### Calculated values: basal-plane product of resistivity and mean free path, transverse speed of sound and basal-plane Drude plasma energy of crystals that contain nitrogen

Listed here are the basal-plane product of resistivity and mean free path, transverse speed of sound and basal-plane Drude plasma energy of 6 crystals that contain nitrogen. Each value was computed with PBEsol in GPAW 26.7.0.

```
crystal  structure  basal-plane product of resistivity and mean free path (×10⁻¹⁶ Ω m²)  transverse speed of sound (km/s)  basal-plane Drude plasma energy (eV)
ZrHfCN      P4/mmm                                                               11.715                              4.38                                   6.1
HfTiCN      P4/mmm                                                               10.557                              4.56                                   5.9
TiWN          P3m1                                                               10.417                              3.55                                   5.3
TiTaN2       P-3m1                                                                7.884                              4.54                                   5.4
TaWN          P3m1                                                                6.962                              2.49                                   6.8
WN         WC type                                                                5.419                              3.36                                   8.3
```

The transverse speed of sound and the basal-plane product of resistivity and mean free path tend to go together. A higher transverse speed of sound usually comes with a larger basal-plane product of resistivity and mean free path. One exception is HfTiCN against ZrHfCN. HfTiCN has the higher transverse speed of sound (4.56 km/s against 4.38 km/s), but its basal-plane product of resistivity and mean free path is smaller: 10.557 ×10⁻¹⁶ Ω m² against 11.715 ×10⁻¹⁶ Ω m².